The effective electron masses given here for 18 crystals of two elements are results of PBE calculations run in FLEUR. Before these calculations, the structures were relaxed with PBEsol. The mean atomic mass is given by the composition and needs no calculation.

```
crystal    structure  mean atomic mass (u)  electron mass (mₑ)
HfO2        P4_2/nmc                  70.2                0.82
MgO        rock salt                  20.2                0.35
CsF        rock salt                  76.0                0.41
SiO2          rutile                  20.0                0.44
SnO2          rutile                  50.2                0.18
SiC         wurtzite                  20.0                0.36
Li3N        P6_3/mmc                   8.7                0.34
MgSe       rock salt                  51.6                0.29
RuAs2           Pnnm                  83.6                0.73
CsI        rock salt                 129.9                0.34
InP         wurtzite                  72.9                0.06
InP      zinc blende                  72.9                0.05
LiI         wurtzite                  66.9                0.34
FeS2            Pa-3                  40.0                0.34
ZrO2        P4_2/nmc                  41.1                0.79
SnO2        P4_2/nmc                  50.2                0.15
HfO2          rutile                  70.2                0.74
PbF2        fluorite                  81.7                0.69
```

In this set, the mean atomic mass does not follow the effective electron mass in any clear way. The values of effective electron mass span from 0.82 mₑ for HfO2 (P4_2/nmc) down to 0.05 mₑ for InP (zinc blende).